## Mean nearest-neighbour distance and Fermi velocity of crystals that contain silver

Table below has 10 crystals that contain silver. Columns: mean nearest-neighbour distance and Fermi velocity. All values calculated with r2SCAN in VASP.

| crystal | structure | mean nearest-neighbour distance (Å) | mean Fermi velocity (×10⁵ m/s) |
|---|---|---|---|
| AgHgO | P4/mmm | 2.27 | 5.485 |
| AlCoAg | half-Heusler | 2.57 | 3.806 |
| Ag2Mo | Immm | 2.67 | 4.072 |
| AgPd2Sn | P-6m2 | 2.70 | 7.071 |
| CuAgPt2 | P4/mmm | 2.73 | 4.719 |
| GaAg2Pt | F-43m | 2.75 | 11.055 |
| AgW | CsCl type | 2.77 | 3.919 |
| AgAu | P4/mmm | 2.89 | 12.810 |
| TiIn2Ag | P3m1 | 2.94 | 2.874 |
| AgSn2 | P6/mmm | 3.03 | 9.942 |

No clear link between Fermi velocity and mean nearest-neighbour distance in this table. For mean nearest-neighbour distance, AgSn2 is at the top with 3.03 Å and AgHgO at the bottom with 2.27 Å.